# Change in volume per atom, substitution energy and distance to the site's neighbours for a set of point defects in crystals that contain nitrogen

All values in the table below are results of calculations with WC in SIESTA 5.4.2. They give the change in volume per atom, substitution energy and distance to the site's neighbours of 7 point defects in crystals that contain nitrogen.

| crystal | crystal structure | defect | change in volume (%) | substitution energy (eV) | mean distance to neighbours (Å) |
|---|---|---|---|---|---|
| H4NF | P6_3mc | C-doped, cell of 36 atoms | 6.397 | 5.3 | 1.228 |
| Na5C3N6 | Im-3m | O-doped, cell of 28 atoms | 0.460 | 2.6 | 1.283 |
| NaCNO | R3m | P-doped, cell of 32 atoms | 6.013 | 2.4 | 1.606 |
| InN | zinc blende | C-doped, cell of 32 atoms | 0.385 | 3.4 | 2.176 |
| GaN | zinc blende | Sb-doped, cell of 32 atoms | 3.854 | 4.7 | 2.244 |
| Sr2NCl | R-3m | O-doped, +1% biaxial strain in the (0001) plane, cell of 28 atoms | -0.999 | -2.5 | 2.641 |
| La2PN | R-3m | Ca-doped, cell of 28 atoms | -0.571 | 1.2 | 2.873 |

The largest distance to the site's neighbours in the table belongs to Ca-doped La2PN, with 2.873 Å, and the smallest to C-doped H4NF, with 1.228 Å. Crystals with a larger distance to the site's neighbours tend to have a smaller change in volume per atom. A counterexample is provided by P-doped NaCNO and O-doped Na5C3N6. The distance to the site's neighbours is 1.606 Å for P-doped NaCNO and 1.283 Å for O-doped Na5C3N6, so that of P-doped NaCNO is larger. The change in volume per atom is 6.013 % for P-doped NaCNO and 0.460 % for O-doped Na5C3N6, so that of P-doped NaCNO is larger. The defect energies are for neutral defects, with atoms exchanged with the pure elements.